Crystals of space group I-42d: volume per atom and band gap

Below are volume per atom and band gap for 11 crystals of space group I-42d. The values were computed with AM05, using VASP.

| crystal | volume per atom (Å³) | band gap (eV) |
|---|---|---|
| MgSiP2 | 20.778 | 1.22 |
| ScCuS2 | 20.441 | 1.13 |
| AlAgSe2 | 24.288 | 1.15 |
| CdGeAs2 | 25.287 | 0.00 |
| GaAuTe2 | 29.727 | 0.00 |
| CdSiAs2 | 23.861 | 0.61 |
| LiPN2 | 9.346 | 3.71 |
| SiSnAs2 | 23.259 | 0.00 |
| GaCuS2 | 18.379 | 0.90 |
| Ga2GeS | 22.034 | 0.70 |
| SiO2 | 15.710 | 5.89 |

The largest volume per atom belongs to GaAuTe2, at 29.727 Å³. The smallest belongs to LiPN2, at 9.346 Å³. As a tendency, volume per atom is smaller in crystals whose band gap is larger. Compare AlAgSe2 and Ga2GeS: band gap 1.15 eV against 0.70 eV, volume per atom 24.288 Å³ against 22.034 Å³. Here the larger band gap comes with a volume per atom that is larger. Compared with GaCuS2, MgSiP2 too has the larger band gap (1.22 eV against 0.90 eV) but a volume per atom that is larger (20.778 Å³ against 18.379 Å³).